Tabulated are calculated maximum zone-centre phonon frequency without LO shift, entropy at 298 K and transverse speed of sound (PET-OMAD-S, UPET 0.3.1) for 8 crystals of two elements.

<table>
<tr><th>crystal</th><th>structure</th><th>max. phonon at Γ, no LO shift (cm⁻¹)</th><th>entropy at 298 K (J/(K·mol of atoms))</th><th>transverse speed of sound (km/s)</th></tr>
<tr><td>AuPt3</td><td>Cu3Au type</td><td>186.31</td><td>41</td><td>1.4</td></tr>
<tr><td>In2Pd</td><td>antifluorite</td><td>150.70</td><td>43</td><td>1.5</td></tr>
<tr><td>PtS</td><td>P4_2/mmc</td><td>461.42</td><td>30</td><td>1.7</td></tr>
<tr><td>LiGa</td><td>Fd-3m</td><td>355.46</td><td>30</td><td>2.4</td></tr>
<tr><td>AlNi</td><td>Pmmn</td><td>381.51</td><td>26</td><td>3.2</td></tr>
<tr><td>HfC</td><td>rock salt</td><td>400.62</td><td>21</td><td>3.5</td></tr>
<tr><td>Si7C</td><td>P-4m2</td><td>587.35</td><td>18</td><td>4.9</td></tr>
<tr><td>TiC</td><td>rock salt</td><td>519.12</td><td>13</td><td>5.6</td></tr>
</table>

Transverse speed of sound and entropy at 298 K tend to move in opposite directions across the table. One departure: In2Pd exceeds AuPt3 in transverse speed of sound (1.5 km/s against 1.4 km/s), while its entropy at 298 K of 43 J/(K·mol of atoms) is higher than the 41 J/(K·mol of atoms) of AuPt3.